# Crystals of space group Pm-3m: volume per atom and density

For 10 crystals of space group Pm-3m, the volume per atom and density were calculated with PBE, using the unnamed code. The results are collected in the table that follows.

| crystal | volume per atom (Å³) | density (g/cm³) |
|---|---|---|
| Ta | 20.7 | 14.51 |
| Lu3PbF | 23.0 | 10.86 |
| Ga4AsN3 | 12.6 | 6.54 |
| Zn | 18.2 | 5.97 |
| Zn6Bi | 30.4 | 4.69 |
| Ba4N | 41.4 | 4.52 |
| Mg3BiSb | 30.4 | 4.41 |
| Sr | 56.3 | 2.58 |
| Cs4Br | 86.3 | 2.35 |
| Rb | 98.6 | 1.44 |

Broadly speaking, density and volume per atom move in opposite directions in this table. One departure from the rule concerns Ta and Ga4AsN3. Although Ta has the higher density (14.51 g/cm³, compared with 6.54 g/cm³), its volume per atom of 20.7 Å³ is larger than the 12.6 Å³ of Ga4AsN3.

Although Ta has the larger volume per atom, it is the denser of the two because its atoms are heavier on average, at 181 u against 49 u for Ga4AsN3. A further departure from the trend concerns Lu3PbF and Zn. Although the density of Lu3PbF is higher, at 10.86 g/cm³ compared with 5.97 g/cm³, its volume per atom is larger, with 23.0 Å³ against 18.2 Å³ for Zn. It may seem surprising that Lu3PbF is denser than Zn despite its atoms occupying more space. The explanation lies in the mass of those atoms: 150 u on average for Lu3PbF, against 65 u for Zn.